Density, density of states near the Fermi level and volume per atom of crystals of space group Cmmm that contain silicon

Listed below are the density, density of states near the Fermi level and volume per atom of 6 crystals of space group Cmmm that contain silicon. All values were obtained from calculations with PBEsol in CP2K.

```
crystal     density (g/cm³)  DOS within 0.2 eV of the Fermi level (states/eV per atom)  volume per atom (Å³)
TiVSi2                  4.8                                                        0.6                 13.51
ZrSi                    5.6                                                        0.5                 17.74
NbSi                    6.4                                                        0.5                 15.59
ZrTaCo4Si4              8.1                                                        0.5                 12.77
HfSi                   10.0                                                        0.4                 17.17
TaSi                   11.3                                                        0.4                 15.42
```

The lowest density is obtained for TiVSi2, with 4.8 g/cm³, and the highest for TaSi, with 11.3 g/cm³. For most entries, a higher density is accompanied by a lower density of states near the Fermi level.